**Net spin moments per atom computed for crystals of space group P-6m2**

Listed below are 14 crystals of space group P-6m2 with their net spin moments per atom, as calculated with r2SCAN in VASP 6.6.1. The geometries used here came from an earlier relaxation with PBEsol. Unlike the other columns, the mean atomic mass was derived from the formula rather than calculated.

```
crystal      mean atomic mass (u)  net moment per atom (μB)
Mg2ZnCuO4                    30.2                      0.12
MnAlIn2O6                    40.8                      0.40
FeCo2Ni                      58.1                      1.75
MnMo3P4                      58.3                      0.20
Mn3In                        69.9                      2.49
Co3Rh                        69.9                      0.00
Fe2SbSe                      78.1                      1.08
Eu2Sc2As2C                   79.4                      2.00
CoRh                         80.9                      1.10
Fe4Sb2TeSe                   84.2                      0.99
Fe12SnPbBi2                  88.4                      1.98
Co3Ir                        92.3                      0.00
CoIr                        125.6                      0.99
YFePt4                      154.2                      0.58
```

In these data, the mean atomic mass did not follow the net spin moment per atom in any recognisable way. Some of these crystals exist only on paper, and calculations of this kind did not show whether all of them can be made.